C-axis phonon-limited resistivity at 300 K, transverse speed of sound and electron mean free path at 300 K of crystals that contain aluminium

The following table gives calculated values for the c-axis phonon-limited resistivity at 300 K, transverse speed of sound and electron mean free path at 300 K of 10 crystals that contain aluminium. All values come from PBEsol calculations performed in the unnamed plane-wave code.

| crystal | c-axis phonon-limited resistivity at 300 K (μΩ cm) | transverse speed of sound (km/s) | electron mean free path at 300 K (nm) |
|---|---|---|---|
| Al3NiIrRu (P3m1) | 8.54 | 3.085 | 25.72 |
| Nb2Al3Ni (P6_3/mmc) | 9.49 | 4.284 | 14.49 |
| AlCuAgIr (P3m1) | 10.89 | 2.480 | 9.57 |
| Al3CoAg (P3m1) | 11.28 | 3.668 | 23.70 |
| Al2CuRh3 (P4/mmm) | 11.99 | 3.328 | 15.10 |
| Al4CuIr5 (P4/mmm) | 14.69 | 3.015 | 35.09 |
| Al3Ru3W2 (P-6m2) | 31.11 | 2.574 | 2.88 |
| HfTaAlC (P-6m2) | 33.61 | 3.307 | 8.65 |
| HfTa3Al2C2 (P3m1) | 59.79 | 3.358 | 8.78 |
| TiTa3Al2C2 (P3m1) | 63.45 | 3.610 | 8.64 |

Knowing the transverse speed of sound of a crystal in the table gives little indication of its c-axis phonon-limited resistivity at 300 K.